The following table presents the volume per atom, effective hole mass and band gap of 9 crystals of space group Amm2, as calculated with PBE using VASP.

```
crystal         volume per atom (Å³)  hole mass (mₑ)  band gap (eV)
CsRbCa2Y2Te6                   41.45           0.946          1.426
Cs2LiSbBr6                     37.94           0.221          0.566
CsRb3Pd2Bi2As2                 36.59           0.718          0.454
NaLaHf2Se6                     28.67           0.620          0.387
AlGaIn6S8                      27.31           0.651          0.977
CsHf2AlS5O                     23.70           0.880          1.066
W2Pb6Br3ClO10                  20.07           0.973          2.487
TaNbV2O10                      15.92           1.896          1.481
HfGeO3                         14.13           0.845          2.524
```

The effective hole mass and the band gap vary largely in the same direction: a larger effective hole mass usually coincides with a larger band gap. A counterexample is provided by CsRbCa2Y2Te6 and HfGeO3. With an effective hole mass of 0.946 mₑ, CsRbCa2Y2Te6 exceeds the 0.845 mₑ of HfGeO3 in this respect, yet its band gap is smaller: 1.426 eV, as opposed to 2.524 eV for HfGeO3. Of all the entries, HfGeO3 shows the largest band gap (2.524 eV), while NaLaHf2Se6 shows the smallest band gap (0.387 eV).